### Table of mean nearest-neighbour distance, electron affinity and surface energy for films that contain scandium

The table lists the mean nearest-neighbour distance, electron affinity and surface energy of 8 films that contain scandium, as calculated with r2SCAN+rVV10 in the unnamed code.

| crystal | crystal structure | film | mean nearest-neighbour distance (Å) | electron affinity (eV) | surface energy (J/m²) |
|---|---|---|---|---|---|
| YScInN3(110) | I4mm | 7.0 Å | 2.2456 | 2.6 | 1.238 |
| YSc2In2N5(010) | Imm2 | 4.6 Å | 2.2416 | 2.7 | 1.230 |
| ScInN2(110) | P4/mmm | 6.8 Å | 2.2355 | 3.7 | 1.349 |
| Ba3Sc2O6(101) | I4/mmm | 4.0 Å | 2.1648 | 1.2 | 0.904 |
| Y2ScGaN4(11-20) | R3m | 8.2 Å | 2.1386 | 2.3 | 2.337 |
| ScN(110) | zinc blende | 8.6 Å | 2.0508 | 2.0 | 1.889 |
| ScInO3(0001) | R-3 | 4.7 Å | 2.0080 | 2.9 | 1.617 |
| ScIn2Cu3O6(010) | C2/m | 14.8 Å | 1.8939 | 3.5 | 1.247 |

Between electron affinity and mean nearest-neighbour distance, no clear connection can be made out for these crystals. Of all crystals in the table, Ba3Sc2O6(101) has the smallest electron affinity (1.2 eV) and ScInN2(110) the largest (3.7 eV).